We calculated the formation energy and density of 11 crystals of two elements with PBEsol in VASP, and the table collects the results.

```
crystal             formation energy (eV/atom)  density (g/cm³)
ThPt3 (Cu3Au type)                     −1.0563             18.6
LaGe2 (I4/mmm)                         −0.4572              6.1
ThPb (R-3m)                            −0.2339             12.5
ThCo2 (P6/mmm)                         −0.2321             11.3
K2Hg7 (P-3m1)                          −0.2308              9.8
Mn3C (Pnma)                            −0.2064              8.3
V3Sb7 (Im-3m)                          −0.0416              7.9
Ag6Au (R-3)                            −0.0258             12.0
Al3Ag2 (P-3m1)                          0.0016              5.6
Si5Ge11 (Pm)                            0.0184              4.5
Ge2C3 (R3m)                             0.7879              5.5
```

The formation energy and the density tend to move in opposite directions: a higher formation energy usually means a lower density. The tendency does not hold for Ag6Au and LaGe2. Although Ag6Au has the higher formation energy, −0.0258 eV/atom compared with −0.4572 eV/atom, its density of 12.0 g/cm³ is higher than the 6.1 g/cm³ of LaGe2. Ge2C3 has the highest formation energy in the table, 0.7879 eV/atom, and ThPt3 the lowest, −1.0563 eV/atom.